# Table of mean nearest-neighbour distance and net spin moment per atom for films with (110) faces

I calculated the mean nearest-neighbour distance and net spin moment per atom of 9 films with (110) faces with PBE, using VASP 6.6.1, and collect the results in the table below.

| crystal | crystal structure | film | mean nearest-neighbour distance (Å) | net moment per atom (μB) |
|---|---|---|---|---|
| Hf2FeCoSi2(110) | – | 8 Å, Fe at the surface | 2.399 | 0.16 |
| Ni3Pd2(110) | I4/mmm | 3.8 Å | 2.412 | 0.56 |
| TiAlCo2(110) | P4/mmm | 4.2 Å | 2.418 | 0.00 |
| MnCo2Au(110) | Pmm2 | 4.3 Å | 2.419 | 1.90 |
| Fe2CoAu(110) | Pmmm | 6.5 Å | 2.444 | 1.89 |
| CoNiCu(110) | I4mm | 5.3 Å | 2.446 | 0.80 |
| Fe(110) | bcc | 10.0 Å | 2.449 | 2.43 |
| FeNi2Pt(110) | Pmmm | 6.4 Å | 2.520 | 1.20 |
| Mn2NiAu(110) | P4/mmm | 6.3 Å | 2.562 | 2.19 |

Crystals with a larger mean nearest-neighbour distance tend to have a larger net spin moment per atom as well, although the trend is not strict. The trend breaks down for CoNiCu(110) relative to MnCo2Au(110). Its mean nearest-neighbour distance is larger, at 2.446 Å against 2.419 Å, but its net spin moment per atom is smaller, at 0.80 μB against 1.90 μB. The calculated net spin moment per atom is smallest for TiAlCo2(110), with 0.00 μB, and largest for Fe(110), with 2.43 μB. I find a clear difference in net spin moment per atom between Fe2CoAu(110) and CoNiCu(110), 1.89 μB against 0.80 μB, even though their mean nearest-neighbour distances are close at 2.444 Å and 2.446 Å. I find a mean net spin moment per atom of 1.99 μB for the 3 crystals that contain gold, and of 0.86 μB for the rest.